Band gaps of crystals of three elements

Below are band gaps of 10 crystals of three elements. The values come from rSCAN calculations run in VASP 6.6.1. These calculations start from structures relaxed with r2SCAN+D3(BJ). The mass column is derived from the formula alone.

| crystal | structure | band gap (eV) | mean atomic mass (u) |
|---|---|---|---|
| Bi2SeO5 | Aem2 | 3.4 | 72.12 |
| Hf2SnS6 | C2/m | 1.0 | 74.23 |
| Sb4Se3S3 | P2_1/m | 1.0 | 82.01 |
| Sc6Te7Se2 | C2/m | 0.9 | 88.06 |
| Zr2Sn3Se10 | C2/m | 0.6 | 88.55 |
| WMoSe4 | C2/m | 1.0 | 99.28 |
| Ga2GeTe4 | R-3m | 0.0 | 103.21 |
| Hf3Se5S | R3 | 0.9 | 106.93 |
| ZrTiTe4 | P2/m | 0.0 | 108.25 |
| WTeSe | P-3m1 | 0.8 | 130.14 |

Crystals with a higher mean atomic mass mostly have a smaller band gap. Hf3Se5S and Zr2Sn3Se10 break the pattern. Mean atomic mass: 106.93 u for Hf3Se5S, 88.55 u for Zr2Sn3Se10. Band gap: 0.9 eV for Hf3Se5S, 0.6 eV for Zr2Sn3Se10, so the band gap of Hf3Se5S is larger. Likewise, WTeSe does not follow the tendency when set against Ga2GeTe4. Its mean atomic mass is higher (130.14 u compared with 103.21 u), and still its band gap is larger (0.8 eV compared with 0.0 eV).